### Table of distance to the site's neighbours and change in volume per atom for vanadium-doped crystals

We calculated the distance to the site's neighbours and change in volume per atom of 16 vanadium-doped crystals with PBE, using GPAW, and list them in the following table.

| crystal | crystal structure | defect | mean distance to neighbours (Å) | change in volume (%) |
|---|---|---|---|---|
| BaSrTi2O6 | P4mm | V-doped, cell of 30 atoms | 1.9661 | −0.8 |
| HfTi3O8 | Cmmm | V-doped, cell of 24 atoms | 1.9582 | −0.6 |
| Ti2Si3C5 | P3m1 | V-doped, cell of 30 atoms | 1.9308 | −0.9 |
| Si2Ge3SnN8 | Pm | V-doped, cell of 28 atoms | 1.8742 | 0.7 |
| TaSiGe | P3_212 | V-doped, cell of 27 atoms | 2.7168 | −1.1 |
| Hg3Te2S | P3m1 | V-doped, cell of 24 atoms | 2.6626 | −1.4 |
| Si2GeC | R3m | V-doped, cell of 28 atoms | 2.2039 | 0.6 |
| TiO2 | Pnma | V-doped, cell of 24 atoms | 1.8786 | −1.2 |
| Cr2MoSi6 | C222 | V-doped, cell of 36 atoms | 2.5400 | −0.6 |
| TaC | rock salt | V-doped, cell of 32 atoms | 2.2054 | −0.9 |
| WSiGe | I4mm | V-doped, cell of 27 atoms | 2.6577 | −0.5 |
| ZnCdTeSe | P3m1 | V-doped, cell of 32 atoms | 2.6437 | 0.7 |
| WSBr | F-43m | V-doped, cell of 24 atoms | 2.3043 | −0.1 |
| Hf2Nb4C5 | C2 | V-doped, cell of 33 atoms | 2.1680 | −0.9 |
| WSi2 | I4/mmm | V-doped, −2.4% biaxial strain in the (001) plane, cell of 27 atoms | 2.5731 | −0.2 |
| Al4W | I4/m | V-doped, cell of 25 atoms | 2.7804 | −0.2 |

Knowing the change in volume per atom of a crystal here says little about its distance to the site's neighbours.